This table records the mean nearest-neighbour distance and density obtained for 19 crystals of space group Pmm2 that contain bismuth. All values were calculated with PBEsol in VASP 6.6.1.

| crystal | mean nearest-neighbour distance (Å) | density (g/cm³) |
|---|---|---|
| HfPbBi2O6 | 2.1260 | 8.8 |
| Ba2NbBiO6 | 2.1260 | 6.4 |
| Sr2NbBiO6 | 2.0837 | 5.7 |
| CeAuBiSb | 3.0486 | 11.2 |
| TaNb3BiAsP2 | 2.5779 | 9.5 |
| Al4BiSbP2 | 2.4837 | 4.2 |
| Al2In2BiSbAs2 | 2.5979 | 5.4 |
| In3Ag5Bi4 | 2.9962 | 9.9 |
| SnPbBi2O6 | 2.1400 | 8.4 |
| Ca2TaBiO6 | 2.0478 | 5.8 |
| TlMo2BiO6 | 2.0943 | 9.0 |
| LaSc2BiO6 | 2.0698 | 6.0 |
| GaInBiP | 2.5468 | 6.3 |
| CoPdBiAs | 2.5065 | 10.6 |
| K2La2BiSb | 3.3231 | 5.3 |
| Ca3BiP | 2.8821 | 3.6 |
| Ca2NbBiO6 | 2.0435 | 4.9 |
| KNaHf4Bi2O12 | 2.1027 | 8.3 |
| CuAg5Bi2 | 2.8048 | 11.0 |

No clear relation between density and mean nearest-neighbour distance was seen in this table.